For this exercise I calculated the band gaps of 6 crystals of space group P3m1 that contain sulfur with rev-vdW-DF2, running VASP 6.6.1, and collected the results in the table below. The crystal structures come from an earlier relaxation with r2SCAN. The mean atomic mass in the table is not a result of the calculations. It follows from the formula alone.

\begin{tabular}{lrr}
\hline
crystal & mean atomic mass (u) & band gap (eV) \\
\hline
Zn2SeS & 60.4 & 1.41 \\
CdPbS2 & 95.9 & 1.14 \\
MgPbS2 & 73.9 & 1.13 \\
ZnPbS2 & 84.2 & 0.80 \\
HgPbS2 & 118.0 & 0.63 \\
Zn5HgTe5S & 99.8 & 0.00 \\
\hline
\end{tabular}

Of all entries, Zn2SeS has the largest band gap, at 1.41 eV, and Zn5HgTe5S the smallest, at 0.00 eV. A larger band gap tends to come with a lower mean atomic mass here, although the pattern is not strict. Not every pair fits. The mean atomic mass of CdPbS2 is higher than that of MgPbS2 (95.9 u against 73.9 u), although the band gap of CdPbS2 is larger (1.14 eV against 1.13 eV). I expected a steady trend along ZnPbS2 0.80 eV, CdPbS2 1.14 eV, HgPbS2 0.63 eV, a series in which just one element moves down a group, but the band gap changes direction.